Calculated values of the density and mean nearest-neighbour distance are given below for 14 crystals that contain gallium. They were obtained with GFN1-xTB, using tblite 0.8.0. The column of mean atomic masses is derived from the formulae and does not depend on the calculations.

| crystal | structure | density (g/cm³) | mean nearest-neighbour distance (Å) | mean atomic mass (u) |
|---|---|---|---|---|
| Ga3NO3 | R-3m | 5.7 | 1.95 | 39 |
| Al3GaAs3N | Cm | 4.2 | 2.17 | 49 |
| Al6GaBAs8 | P3m1 | 4.2 | 2.35 | 53 |
| Al3GaAs3P | Pm | 3.8 | 2.40 | 51 |
| Al3Ga2As3P2 | Imm2 | 3.8 | 2.40 | 51 |
| AlGa3As2P2 | Cmm2 | 4.1 | 2.42 | 56 |
| AlGa2InP4 | P222 | 3.7 | 2.42 | 51 |
| AlGa2As2P | Pm | 4.2 | 2.43 | 58 |
| Al2GaInP4 | P3m1 | 3.3 | 2.43 | 45 |
| AlGa2In3P6 | C2 | 4.0 | 2.44 | 58 |
| Ga3InAs2P2 | Pm | 4.7 | 2.44 | 67 |
| AlGa3SbAsP2 | R3m | 4.3 | 2.45 | 62 |
| AlGa2InSbAs3 | Pmm2 | 5.3 | 2.47 | 78 |
| Ga4SbAsP2 | P-42m | 4.6 | 2.49 | 67 |

The largest mean nearest-neighbour distance in the table is found for Ga4SbAsP2 (2.49 Å), and the smallest mean nearest-neighbour distance for Ga3NO3 (1.95 Å). The mean atomic mass and the mean nearest-neighbour distance are broadly related in the same sense, a higher mean atomic mass usually going with a larger mean nearest-neighbour distance. Comparison of Al6GaBAs8 with Al2GaInP4 shows a departure from this pattern. The mean atomic mass of Al6GaBAs8 is higher (53 u compared with 45 u), whereas its mean nearest-neighbour distance is smaller (2.35 Å compared with 2.43 Å). Calculations of this kind do not show whether all of these crystals can be made, and some of them exist only on paper.